Worked example: formation energy and density of states near the Fermi level of crystals that contain phosphorus

Consider the following 8 crystals that contain phosphorus. Their formation energy and density of states near the Fermi level were calculated using the unnamed code at the r2SCAN level, and the results are given in the table.

```
crystal   structure  formation energy (eV/atom)  DOS within 0.2 eV of the Fermi level (states/eV per atom)
MoP        P6_3/mmc                      -0.683                                                        0.4
TaAsP          C2/m                      -0.636                                                        0.1
Ga3SbAsP       P3m1                      -0.344                                                        0.0
W3P2C           R32                      -0.160                                                        0.4
AlBiAsP         R3m                      -0.153                                                        0.3
Zn3P2         Pn-3m                      -0.077                                                        0.1
GaInP2         R-3m                      -0.048                                                        0.5
In2PN           R3m                      -0.037                                                        0.1
```

Knowing the density of states near the Fermi level of a crystal in this table tells us little about its formation energy. At one end of the range of formation energies stands In2PN, with -0.037 eV/atom. At the other end is MoP, with -0.683 eV/atom.